# Lattice parameter a and density for a set of crystals of space group P2_13

For 8 crystals of space group P2_13, the lattice parameter a and density were calculated with WC using SIESTA, and the results are collected in the table below. The mean atomic mass requires no calculation. It is obtained from the formula of each crystal.

| crystal | a (Å) | density (g/cm³) | mean atomic mass (u) |
|---|---|---|---|
| CoGe | 4.5901 | 9.0 | 65.8 |
| CoSi | 4.4040 | 6.8 | 43.5 |
| FePb | 5.3327 | 11.5 | 131.5 |
| FeSi | 4.4164 | 6.5 | 42.0 |
| RuTeSe | 6.2314 | 8.4 | 102.5 |
| FeGe | 4.6320 | 8.6 | 64.2 |
| PtSi | 4.9201 | 12.4 | 111.6 |
| HfSn | 5.6194 | 11.1 | 148.6 |

As a general tendency, rather than a rule, the crystals with a higher mean atomic mass are also those with a larger lattice parameter a. The tendency does not hold for FePb and RuTeSe. The mean atomic mass is 131.5 u for FePb and 102.5 u for RuTeSe, but the lattice parameter a of FePb, 5.3327 Å, is smaller than the 6.2314 Å of RuTeSe.

Among the 3 crystals that contain silicon, the lattice parameter a averages 4.5802 Å, whereas the remaining crystals average 5.2811 Å. The largest lattice parameter a in the table belongs to RuTeSe, at 6.2314 Å, while the smallest is that of CoSi, at 4.4040 Å.